# Work function and density of states near the Fermi level of films that contain indium from calculation

The table lists the work function and density of states near the Fermi level of 6 films that contain indium, calculated with PW91 in VASP 6.6.1. The structures used here had been relaxed with PBE in a previous step.

```
crystal         crystal structure                     film  work function (eV)  DOS within 0.2 eV of the Fermi level (states/eV per atom)
In3Cu5O4(100)                  P2                    9.0 Å               3.749                                                        0.1
InAg3(111)             Cu3Au type                   12.2 Å               4.388                                                        0.4
LiInO(110)                 P4/mmm                    8.6 Å               4.177                                                        0.2
In2Ag(101)                 I4/mcm                    6.7 Å               4.025                                                        0.5
In4Sn(010)                   C2/m                    7.1 Å               4.037                                                        0.6
Li5Al9In6(100)                  –  10 Å, In at the surface               4.086                                                        0.4
```

The highest density of states near the Fermi level belongs to In4Sn(010) (0.6 states/eV per atom). The lowest belongs to In3Cu5O4(100) (0.1 states/eV per atom). A plot of the density of states near the Fermi level against the work function would show no clear trend for this set.